**Calculated band gap, density and volume per atom of crystals of space group I4/mmm that contain chlorine**

For this exercise we computed the band gap, density and volume per atom of 13 crystals of space group I4/mmm that contain chlorine with PBEsol, using GPAW 26.7.0, and collected the results in the following table. The column with the mean atomic mass is derived from the formula and does not come from the calculations.

```
crystal        band gap (eV)  density (g/cm³)  volume per atom (Å³)  mean atomic mass (u)
CsAuI2Cl                 0.4             5.60                  36.7                123.83
Cs2Pb2Br5Cl              1.4             4.69                  39.5                111.52
Cs2CdSnBr2Cl4            1.3             4.11                  32.3                 79.85
Cs2AgBiCl6               1.5             4.35                  30.3                 79.54
Ba2MgI2Cl4               3.6             3.55                  36.1                 77.17
Cs2NaLaBr2Cl4            4.6             3.55                  34.2                 72.93
Ag5Cl4F                  0.2             5.69                  20.4                 70.01
Rb3CrCl6                 1.5             2.64                  32.7                 52.11
LuYCl2F4                 5.6             3.59                  23.8                 51.35
Cs2SiCl2F4               5.4             3.62                  22.5                 48.98
RbCl3                    0.0             3.09                  25.8                 47.95
Li3ICl2                  4.4             3.02                  20.1                 36.44
K2MgCl2F2                5.0             2.18                  23.0                 30.20
```

There is a general tendency in the table for the volume per atom to increase as the mean atomic mass increases. Contrary to this tendency, Ag5Cl4F has a higher mean atomic mass than RbCl3 (70.01 u against 47.95 u), while its volume per atom is smaller (20.4 Å³ against 25.8 Å³). The calculations cannot tell us whether each of these crystals can be made, and a few of them exist only on paper.